The table below lists the maximum shift of a host atom, defect formation energy and outward shift of the neighbours of 11 point defects in crystals that contain scandium. All values were calculated with MACE-MPA-0+D3(BJ) in MACE 0.3.16.

```
crystal     crystal structure                                                                              defect  max. shift of a host atom (Å)  defect formation energy (eV)  mean outward shift of neighbours (Å)
Sc3AlInN5                Imm2                                          Sc vacancy (site 1 of 3), cell of 29 atoms                            0.2                          7.75                                  0.15
Y2Sc3AlN6                C2/m                                           N vacancy (site 1 of 2), cell of 35 atoms                            0.3                          3.00                                  0.12
NaScO2                   R-3m                                                         O vacancy, cell of 27 atoms                            0.1                          7.79                                  0.10
Sc2TeSe2                  R3m  Se vacancy (6-fold site), −1% biaxial strain in the (0001) plane, cell of 34 atoms                            0.1                          4.22                                  0.09
ScAlN2                   R-3m                Sc vacancy, +2% biaxial strain in the (0001) plane, cell of 31 atoms                            0.1                          8.18                                  0.09
LaSc3N4                  Cmmm                                 N vacancy (next to 2 La and 4 Sc), cell of 31 atoms                            0.2                          2.10                                  0.09
YScAlInN4                P2/m                                                  Y-on-Sc antisite, cell of 32 atoms                            0.1                          0.95                                  0.07
Sc2Te3                   R-3m                                                        Sc vacancy, cell of 34 atoms                            0.1                          0.92                                 -0.01
Sc3In2N5                 R-3m                                                 Sc-on-In antisite, cell of 30 atoms                            0.0                         -4.76                                 -0.04
ScAlGaInO6                 R3                                                 Al-on-Ga antisite, cell of 40 atoms                            0.1                         -2.77                                 -0.06
Sc3AlN4                  C2/m                                   Al-on-Sc antisite (site 2 of 2), cell of 32 atoms                            0.1                          2.00                                 -0.07
```

Crystals with a higher defect formation energy tended to have a larger outward shift of the neighbours as well. The Sc vacancy in ScAlN2 and the N vacancy in Y2Sc3AlN6 went against this. With 8.18 eV, the Sc vacancy in ScAlN2 had a higher defect formation energy than the N vacancy in Y2Sc3AlN6, which had 3.00 eV. Even so, the outward shift of the neighbours of the Sc vacancy in ScAlN2, 0.09 Å, was smaller than that of the N vacancy in Y2Sc3AlN6, 0.12 Å. The defect energies were for neutral defects, with atoms exchanged with the pure elements.